This brief records the surface energy and mean nearest-neighbour distance calculated for 12 films with (010) faces that contain silicon. All values came from PET-MAD-S 1.6 calculations run in UPET.

| crystal | crystal structure | film | surface energy (J/m²) | mean nearest-neighbour distance (Å) |
|---|---|---|---|---|
| TiSi2(010) | Fddd | 6.2 Å | 1.993 | 2.494 |
| RhSi(010) | P2_1/c | 4.6 Å | 1.627 | 2.333 |
| Si4GeC(010) | Cm | 3.6 Å | 1.083 | 1.962 |
| TiTaSiGe(010) | Cm | 7.1 Å | 1.829 | 2.492 |
| Pt2SiGe(010) | Pmc2_1 | 12.2 Å | 1.778 | 2.404 |
| WMoSi3Ge(010) | Amm2 | 9.2 Å | 1.973 | 2.545 |
| LaSi(010) | Pnma | 6.0 Å | 1.012 | 2.759 |
| W3MoSi8(010) | Immm | 7.9 Å | 2.140 | 2.537 |
| HfTaSi(010) | Amm2 | 5.3 Å | 2.268 | 2.659 |
| TiSi(010) | Pnma | 5.5 Å | 2.053 | 2.445 |
| SiO2(010) | Pna2_1 | 14.1 Å | 2.134 | 1.594 |
| HfPtSi2(010) | Pmc2_1 | 20.4 Å | 2.996 | 2.537 |

Of all entries, HfPtSi2(010) gave the highest surface energy (2.996 J/m²) and LaSi(010) the lowest (1.012 J/m²). Sorting by the surface energy did not bring the mean nearest-neighbour distance into any clear order here. The surface energy hardly differed between W3MoSi8(010) (2.140 J/m²) and SiO2(010) (2.134 J/m²), while the mean nearest-neighbour distance did: 2.537 Å against 1.594 Å.